### Results for gap between filled and empty levels, distance to the site's neighbours, maximum atomic spin moment and change in volume per atom of point defects in crystals that contain chlorine

The table lists the gap between filled and empty levels, distance to the site's neighbours, maximum atomic spin moment and change in volume per atom of 13 point defects in crystals that contain chlorine, as calculated with PBE+D3(BJ) in the unnamed code.

| crystal | crystal structure | defect | gap between filled and empty levels (eV) | mean distance to neighbours (Å) | max. spin moment of an atom (μB) | change in volume (%) |
|---|---|---|---|---|---|---|
| ZrPCl | P3m1 | O-doped, +2.4% biaxial strain in the (0001) plane, cell of 27 atoms | 0.00 | 2.1188 | 0.089 | −0.9 |
| CdCl2 | P-4m2 | In-doped, cell of 24 atoms | 0.00 | 2.6221 | 0.218 | 1.2 |
| VBrCl | Cm | Se-doped, cell of 36 atoms | 0.05 | 2.4669 | 2.339 | −0.6 |
| CuHClF | R3m | Co-doped, −1% biaxial strain in the (0001) plane, cell of 32 atoms | 0.10 | 2.3394 | 1.829 | −1.5 |
| HfNCl | R-3m | 12.5% O, +1.6% biaxial strain in the (0001) plane | 0.12 | 2.3893 | 0.304 | 0.0 |
| Cd2BrCl3 | P3m1 | O-doped, cell of 24 atoms | 0.29 | 2.2882 | 0.789 | −1.4 |
| SbI3Cl8 | P-1 | O-doped, cell of 36 atoms | 0.35 | 1.8466 | 0.332 | −1.5 |
| Al2PBrCl2 | P2/m | Ti-doped, cell of 24 atoms | 0.36 | 2.4161 | 0.693 | 0.3 |
| Ir2Br3Cl3 | Pm | Se-doped, cell of 32 atoms | 0.47 | 2.3848 | 0.289 | 0.0 |
| CaMgCl4 | C2/m | Se-doped, cell of 36 atoms | 0.58 | 2.7458 | 0.501 | 0.6 |
| MgZnCl4 | C2/m | Bi-doped, +1.6% biaxial strain in the (100) plane, cell of 36 atoms | 0.70 | 2.8452 | 0.291 | 1.3 |
| HfTiCl8 | P2 | S-doped, cell of 30 atoms | 0.74 | 2.5201 | 0.499 | −0.4 |
| ScCl3 | R-3 | Te-doped, +1.5% biaxial strain in the (0001) plane, cell of 32 atoms | 0.77 | 2.8739 | 0.457 | 1.4 |

Crystals with a larger distance to the site's neighbours tend to have a larger change in volume per atom as well. An exception is found in Se-doped VBrCl and Se-doped Ir2Br3Cl3: the distance to the site's neighbours of Se-doped VBrCl is larger (2.4669 Å against 2.3848 Å), yet its change in volume per atom is smaller (−0.6 % against 0.0 %). A further exception is found for Co-doped CuHClF and O-doped ZrPCl: the distance to the site's neighbours of Co-doped CuHClF is larger (2.3394 Å against 2.1188 Å), yet its change in volume per atom is smaller (−1.5 % against −0.9 %).